Below are 13 crystals of three elements with their mean nearest-neighbour distance and density. The values come from calculations with EAM, run in LAMMPS. The mean atomic mass is not a calculated result. It follows from the formula.

| crystal | structure | mean atomic mass (u) | mean nearest-neighbour distance (Å) | density (g/cm³) |
|---|---|---|---|---|
| FePdPt2 | I4/mmm | 138.1 | 2.695 | 16.55 |
| Ta4NiPt | I422 | 162.9 | 2.644 | 16.25 |
| Al2NiPt5 | I4/mmm | 136.0 | 2.732 | 15.60 |
| NiAu2Pd | P4/mmm | 139.8 | 2.702 | 15.53 |
| Zr2FeAu3 | R-3m | 138.2 | 2.817 | 12.68 |
| Cu4AuPd3 | Pmm2 | 96.3 | 2.644 | 11.65 |
| CoCu6Pt | P4/mmm | 79.4 | 2.528 | 11.32 |
| Fe2Ni9Pt | Cmmm | 69.6 | 2.474 | 10.40 |
| Co3NiPd4 | R-3m | 82.6 | 2.640 | 10.39 |
| Co2Cu2Ag | C2/m | 70.6 | 2.574 | 9.11 |
| CoNiCu2 | R-3m | 61.2 | 2.520 | 8.93 |
| FeCo3Ni4 | P2/m | 58.4 | 2.497 | 8.77 |
| Fe2Co2Ni | R3m | 57.6 | 2.511 | 8.48 |

Crystals with a higher mean atomic mass mostly have a larger mean nearest-neighbour distance. One exception is Ta4NiPt. It has a higher mean atomic mass than Al2NiPt5 (162.9 u against 136.0 u), but a smaller mean nearest-neighbour distance (2.644 Å against 2.732 Å). The mean nearest-neighbour distance ranges from 2.474 Å for Fe2Ni9Pt to 2.817 Å for Zr2FeAu3.